Films with (100) faces, calculated net spin moment per atom, mean nearest-neighbour distance and surface energy

This page collects calculated net spin moment per atom, mean nearest-neighbour distance and surface energy for 12 films with (100) faces. The calculations were carried out in the unnamed code at the PBE level.

```
crystal	crystal structure	film	net moment per atom (μB)	mean nearest-neighbour distance (Å)	surface energy (J/m²)
CsVAs2Te7(100)	C2	10.6 Å	0.1	2.71	0.16
VMnO4(100)	Pmn2_1	7.2 Å	0.7	1.77	0.73
VO2(100)	C2/m	17.2 Å	0.3	1.81	0.74
LiLaVO4(100)	P4/nmm	5.7 Å	0.1	1.98	0.80
Nd2CuO4(100)	I4/mmm	3.9 Å	0.9	2.09	0.89
GdScO3(100)	Pnma	11.5 Å	1.4	2.10	1.11
GdPdRuSi2(100)	I-4m2	6.1 Å	1.4	2.52	1.75
Ni3Pt(100)	C2/m	8.5 Å	0.7	2.51	1.77
Fe2CoNi(100)	Imm2	3.7 Å	2.1	2.39	2.19
Nb3Co8(100)	C2/m	12.0 Å	0.5	2.49	2.61
FeCoB2(100)	Pmn2_1	6.0 Å	0.3	1.93	3.02
TiFeB2(100)	Pmn2_1	9.1 Å	0.2	1.97	3.04
```

The mean nearest-neighbour distance of CsVAs2Te7(100), 2.71 Å, is the largest value in the table. At the other end, 1.77 Å is obtained for VMnO4(100). When the net spin moment per atom and the mean nearest-neighbour distance are compared across the table, no consistent relation is found.